Listed here are 6 crystals of space group P2_1/m that contain oxygen together with their minimum direct gaps. The calculations used LDA as implemented in SIESTA 5.4.2. The calculations start from structures already relaxed with PBEsol. The mean atomic mass follows directly from each formula and is not a result of the calculations.

| crystal | mean atomic mass (u) | minimum direct gap (eV) |
|---|---|---|
| Na2SiSnCO7 | 26 | 3.127 |
| CsPH2O4 | 29 | 5.274 |
| Y2Si2O7 | 31 | 5.335 |
| ZrTiO4 | 34 | 3.284 |
| Ag2CO3 | 46 | 1.178 |
| ZrHfO4 | 56 | 4.215 |

Minimum direct gap does not follow mean atomic mass in any clear way here. The largest minimum direct gap in the table belongs to Y2Si2O7, at 5.335 eV, and the smallest to Ag2CO3, at 1.178 eV.